Elastic constant C33, elastic constant C44 and transverse speed of sound of crystals of four elements

The table below lists elastic constant C33, elastic constant C44 and transverse speed of sound for 10 crystals of four elements, all calculated with SevenNet-0 in SevenNet 0.13.0.

```
crystal              C33 (GPa)  C44 (GPa)  transverse speed of sound (km/s)
Hf2Ti2VN5 (R3m)            354     105.24                              3.02
Ba3Zr2HfO9 (P4/mmm)        291      83.71                              3.69
Ba2CaHf3O9 (P-3m1)         277      89.51                              3.43
In2NiAuPd2 (P3m1)          182       6.94                              1.00
Hf2NiPtGe2 (R3m)           178      29.50                              1.62
TiSnSO2 (P4/mmm)           129      34.42                              3.52
CoSnBi2O6 (R3)             104      30.20                              1.86
Al2Tl2SO3 (R-3m)            95      14.61                              2.03
Cd5TeSe2S2 (I-4m2)          56      16.85                              1.56
Ca2FeMoSi2 (P-4m2)          33      30.75                              2.65
```

The elastic constant C44 runs from 6.94 GPa for In2NiAuPd2 up to 105.24 GPa for Hf2Ti2VN5. Elastic constant C44 and transverse speed of sound tend to go up together here: where the elastic constant C44 is higher, the transverse speed of sound is mostly higher as well. Compare Hf2Ti2VN5 with Ba3Zr2HfO9: elastic constant C44 is 105.24 GPa and 83.71 GPa, transverse speed of sound is 3.02 km/s and 3.69 km/s. So Hf2Ti2VN5 has the higher elastic constant C44 but the lower transverse speed of sound. Likewise for Hf2NiPtGe2 and Al2Tl2SO3: with 29.50 GPa against 14.61 GPa, Hf2NiPtGe2 has the higher elastic constant C44, yet Hf2NiPtGe2 is the one whose transverse speed of sound is lower (1.62 km/s vs. 2.03 km/s).